### Calculated electron affinity and minimum direct gap of films with (110) faces

The following table gathers calculated values of the electron affinity and minimum direct gap for 12 films with (110) faces. All of them come from r2SCAN calculations carried out in the unnamed code.

```json
[
  {"crystal": "SrF2(110)", "crystal structure": "fluorite", "film": "6.1 Å", "electron affinity (eV)": 0.55, "minimum direct gap (eV)": 6.061},
  {"crystal": "C(110)", "crystal structure": "diamond", "film": "8.8 Å, H-capped", "electron affinity (eV)": 0.61, "minimum direct gap (eV)": 2.513},
  {"crystal": "Ba3ZnN2O(110)", "crystal structure": "P4/mmm", "film": "14.4 Å", "electron affinity (eV)": 1.80, "minimum direct gap (eV)": 0.616},
  {"crystal": "YPO4(110)", "crystal structure": "I4_1/amd", "film": "9.7 Å", "electron affinity (eV)": 2.22, "minimum direct gap (eV)": 5.449},
  {"crystal": "CaMgGe(110)", "crystal structure": "half-Heusler", "film": "9.6 Å", "electron affinity (eV)": 2.69, "minimum direct gap (eV)": 1.061},
  {"crystal": "SiGe(110)", "crystal structure": "zinc blende", "film": "17.8 Å, H-capped", "electron affinity (eV)": 3.48, "minimum direct gap (eV)": 1.066},
  {"crystal": "GeSn4Te5(110)", "crystal structure": "I4", "film": "13.9 Å", "electron affinity (eV)": 3.55, "minimum direct gap (eV)": 1.038},
  {"crystal": "InSb(110)", "crystal structure": "zinc blende", "film": "9.1 Å", "electron affinity (eV)": 3.79, "minimum direct gap (eV)": 1.095},
  {"crystal": "AlAgSe2(110)", "crystal structure": "I-42d", "film": "8.5 Å", "electron affinity (eV)": 3.84, "minimum direct gap (eV)": 2.286},
  {"crystal": "Sn(110)", "crystal structure": "diamond", "film": "9.5 Å, H-capped", "electron affinity (eV)": 3.87, "minimum direct gap (eV)": 0.783},
  {"crystal": "CdSe(110)", "crystal structure": "rock salt", "film": "4.0 Å", "electron affinity (eV)": 4.16, "minimum direct gap (eV)": 1.258},
  {"crystal": "InHO2(110)", "crystal structure": "Pmn2_1", "film": "13.6 Å", "electron affinity (eV)": 4.61, "minimum direct gap (eV)": 2.173}
]
```

Knowing the minimum direct gap of a crystal here tells us little about its electron affinity, since the two do not appear to be related in any clear way.